This table gathers the density, mean nearest-neighbour distance and transverse speed of sound of 13 crystals that contain aluminium, all computed at the PET-OMat-S level with UPET 0.3.1.

| crystal | structure | density (g/cm³) | mean nearest-neighbour distance (Å) | transverse speed of sound (km/s) |
|---|---|---|---|---|
| Al2CO | R-3m | 3.353 | 1.97 | 5.95 |
| AlGa2As2P | Imm2 | 4.232 | 2.42 | 3.12 |
| NbAl3C4 | Cmmm | 4.498 | 2.14 | 4.96 |
| AlGa2B3N6 | P31m | 4.525 | 1.66 | 5.24 |
| Al2In4As5P | P1 | 4.737 | 2.51 | 2.54 |
| AlGa5Sb6 | P31m | 5.090 | 2.69 | 2.33 |
| AlGaAg2Te4 | I-4 | 5.407 | 2.70 | 1.73 |
| NbAlC2 | R-3m | 5.597 | 2.19 | 4.82 |
| Al4NiCu2Ru | Pmmm | 6.303 | 2.55 | 3.26 |
| Al5RhW2 | P4/mmm | 8.309 | 2.70 | 2.86 |
| AlIn3Co2Ni2 | I4mm | 8.624 | 2.62 | 2.03 |
| LaAlAu3Si | P2/m | 10.937 | 2.78 | 1.87 |
| Al4GaIr5 | P4/mmm | 13.686 | 2.61 | 2.54 |

The spread in transverse speed of sound is bounded by AlGaAg2Te4, at 1.73 km/s, and Al2CO, at 5.95 km/s. Where the mean nearest-neighbour distance is larger, the transverse speed of sound is generally lower. The trend fails for Al5RhW2 against AlIn3Co2Ni2: Al5RhW2 leads in mean nearest-neighbour distance (2.70 Å against 2.62 Å), but its transverse speed of sound is higher (2.86 km/s against 2.03 km/s). Averaged over the 3 crystals that contain carbon, the transverse speed of sound is 5.24 km/s. For the remainder, the average is 2.75 km/s.